**Computed band gaps of selected crystals of three elements**

For 11 crystals of three elements, the band gaps were calculated with VASP 6.6.1 at the G0W0@HSE06 level and are given in the table. The geometries were taken from earlier relaxations with PBEsol. The mean atomic mass is not a result of the calculations. It follows directly from the chemical formula.

```json
[
  {"crystal": "ZnGeAs2", "structure": "I-42d", "band gap (eV)": 1.3, "mean atomic mass (u)": 72.0},
  {"crystal": "CsMnSb", "structure": "P4/nmm", "band gap (eV)": 1.3, "mean atomic mass (u)": 103.2},
  {"crystal": "CsNa2Sb", "structure": "Heusler", "band gap (eV)": 1.8, "mean atomic mass (u)": 75.2},
  {"crystal": "CsNa2As", "structure": "Heusler", "band gap (eV)": 1.8, "mean atomic mass (u)": 63.5},
  {"crystal": "ZnSiAs2", "structure": "I-42d", "band gap (eV)": 1.8, "mean atomic mass (u)": 60.8},
  {"crystal": "ZnCd3Te4", "structure": "P-43m", "band gap (eV)": 2.0, "mean atomic mass (u)": 114.1},
  {"crystal": "CrSbO3", "structure": "R3c", "band gap (eV)": 4.5, "mean atomic mass (u)": 44.4},
  {"crystal": "NaHS", "structure": "Pmc2_1", "band gap (eV)": 6.0, "mean atomic mass (u)": 18.7},
  {"crystal": "KHS", "structure": "Pmc2_1", "band gap (eV)": 6.0, "mean atomic mass (u)": 24.1},
  {"crystal": "ScNbF8", "structure": "Amm2", "band gap (eV)": 8.5, "mean atomic mass (u)": 29.0},
  {"crystal": "NbAlF8", "structure": "Amm2", "band gap (eV)": 10.0, "mean atomic mass (u)": 27.2}
]
```

The mean atomic mass and the band gap tend to change in opposite directions: crystals with a higher mean atomic mass mostly have a smaller band gap. One exception is ZnCd3Te4. Its mean atomic mass is higher than that of ZnGeAs2 (114.1 u against 72.0 u), but its band gap, 2.0 eV, is larger than that of ZnGeAs2, 1.3 eV. The 3 crystals that contain arsenic have a mean band gap of 1.6 eV. For the others, the mean is 5.0 eV.